# Computed elastic constant C33 and minimum optical phonon frequency of selected crystals of space group P-3m1 that contain oxygen

In the table, calculated values of the elastic constant C33 and minimum optical phonon frequency are given for 9 crystals of space group P-3m1 that contain oxygen. The calculations were performed with MACE at the MACE-MPA-0 level.

```
crystal     C33 (GPa)  min. optical phonon at Γ (cm⁻¹)
ScIn3O6        197.28                            -75.1
Y2GaInO6       214.58                           -179.7
CdCu2SnO4      235.14                             31.2
LaScAl2O6      258.82                            106.0
YScAl2O6       263.66                            120.7
MgHfCu2O4      267.19                            -31.6
HfCdCu2O4      270.74                            -34.4
HfCu2GeO4      298.88                            -44.3
ScGa3Cu4O8     366.40                             27.7
```

For the crystals listed, the elastic constant C33 does not follow the minimum optical phonon frequency in any evident way. A mean elastic constant C33 of 287.67 GPa is obtained for the 5 crystals that contain copper, compared with 233.59 GPa for the rest. The elastic constant C33 ranges from 197.28 GPa for ScIn3O6 to 366.40 GPa for ScGa3Cu4O8. Any negative frequency in the table is to be read as an imaginary frequency. It is taken to show that the structure, in this form, is not stable.